Calculations with LDA in VASP were carried out for 13 point defects in crystals that contain selenium, and the resulting maximum shift of a host atom, maximum gap near the Fermi level and outward shift of the neighbours are collected in the table.

```
crystal,crystal structure,defect,max. shift of a host atom (Å),max. gap near the Fermi level (eV),mean outward shift of neighbours (Å)
MgHgSe2,P3m1,"Se vacancy (next to 3 Hg and 1 Mg), cell of 35 atoms",1.31,0.88,-0.192
SrSe2,I4/mcm,"Se vacancy, cell of 23 atoms",1.16,0.43,-1.160
SrAu2Se4,I4_1/a,"Au vacancy, cell of 27 atoms",0.96,0.37,-0.437
CdSe,wurtzite,"Se vacancy, cell of 35 atoms",0.89,1.23,-0.467
TlBiTeSe,R3m,"Bi vacancy, cell of 27 atoms",0.20,0.41,0.091
Bi3SbSe6,–,"Se vacancy (site 2 of 6), sheet, cell of 19 atoms",0.16,0.45,-0.055
BiSbTeSe2,–,"Bi-on-Sb antisite, sheet, cell of 20 atoms",0.10,0.91,0.064
As2Se3,–,"Se-on-As antisite (6-fold site), sheet, cell of 30 atoms",0.08,0.45,0.011
W2Se3S,P3m1,"Se vacancy (site 3 of 3), cell of 23 atoms",0.07,0.21,-0.059
Sn4SeS7,R3m,"Se-on-Sn antisite (next to 6 S), cell of 24 atoms",0.05,0.72,-0.037
Sb2TeSe2,–,"Te-on-Sb antisite (next to 3 Se and 3 Te), sheet, cell of 35 atoms",0.03,0.55,-0.005
Sn4Se3S5,R3m,"S-on-Se antisite, cell of 24 atoms",0.03,0.41,-0.010
SrSe,rock salt,"Se vacancy, cell of 31 atoms",0.01,1.67,0.006
```

No consistent tendency linking maximum gap near the Fermi level to outward shift of the neighbours can be made out from these data. Of all entries, the Se vacancy in SrSe has the largest maximum gap near the Fermi level, at 1.67 eV, while the Se vacancy in W2Se3S has the smallest maximum gap near the Fermi level, at 0.21 eV.